Here we give the minimum direct gaps for 14 crystals that contain magnesium. These are calculated values, obtained with PBE in SIESTA. The crystal structures used here had been relaxed beforehand with PBEsol. The mean atomic mass column needs no calculation, since it is fixed by the formula of each crystal.

\begin{tabular}{lrr}
\hline
crystal & mean atomic mass (u) & minimum direct gap (eV) \\
\hline
Mg2Zn2Te3S (Pm) & 74.28 & 0.84 \\
MgZn2O3 (P6\_3mc) & 33.84 & 1.58 \\
MgCdSn2O6 (R3) & 47.01 & 1.83 \\
Mg6ZnO7 (C2/m) & 23.09 & 4.10 \\
CaMgC2O6 (R-3) & 18.44 & 5.43 \\
MgTiO3 (R-3) & 24.03 & 3.64 \\
Mg4Ta2S9 (P-3c1) & 49.84 & 1.02 \\
Mg3Zn2O5 (R-3m) & 28.37 & 2.99 \\
MgZn3O4 (P3m1) & 35.56 & 1.39 \\
MgAlInO4 (R3m) & 32.87 & 2.84 \\
Mg4Ta2O9 (P-3c1) & 40.21 & 4.28 \\
Mg2Zn2CdS5 (R3m) & 45.21 & 2.01 \\
MgIn2S4 (spinel) & 54.60 & 1.84 \\
Mg2As2O7 (C2/m) & 28.22 & 3.31 \\
\hline
\end{tabular}

Of all the crystals in the table, CaMgC2O6 has the largest minimum direct gap (5.43 eV) and Mg2Zn2Te3S has the smallest minimum direct gap (0.84 eV). On the whole, the higher the mean atomic mass, the smaller the minimum direct gap. The trend has exceptions. Mg4Ta2O9 has a higher mean atomic mass than Mg3Zn2O5 (40.21 u against 28.37 u), yet its minimum direct gap, 4.28 eV, is larger than that of Mg3Zn2O5, 2.99 eV. Mean minimum direct gap: 1.43 eV for the 4 crystals that contain sulfur, 3.14 eV for all others.